**Computed values for crystals that contain palladium: density of states near the Fermi level and net spin moment per atom**

Using GPAW with SCAN, the density of states near the Fermi level and net spin moment per atom were calculated for 8 crystals that contain palladium, and the results are gathered in the table. The geometries were taken from an earlier relaxation carried out with PBEsol.

```
crystal           DOS within 0.2 eV of the Fermi level (states/eV per atom)  net moment per atom (μB)
Fe2CoPd (P4/mmm)                                                       0.41                     2.026
FePd (P4/mmm)                                                          0.56                     1.722
CoPd (CsCl type)                                                       0.73                     1.197
CoPd (P4/mmm)                                                          0.77                     1.157
FePd (R-3m)                                                            0.80                     1.680
Fe2Pd (I4/mmm)                                                         0.83                     2.067
FePd (NiAs type)                                                       0.84                     1.661
FePd (CsCl type)                                                       1.02                     1.780
```

We find no consistent pattern linking the net spin moment per atom to the density of states near the Fermi level in this table.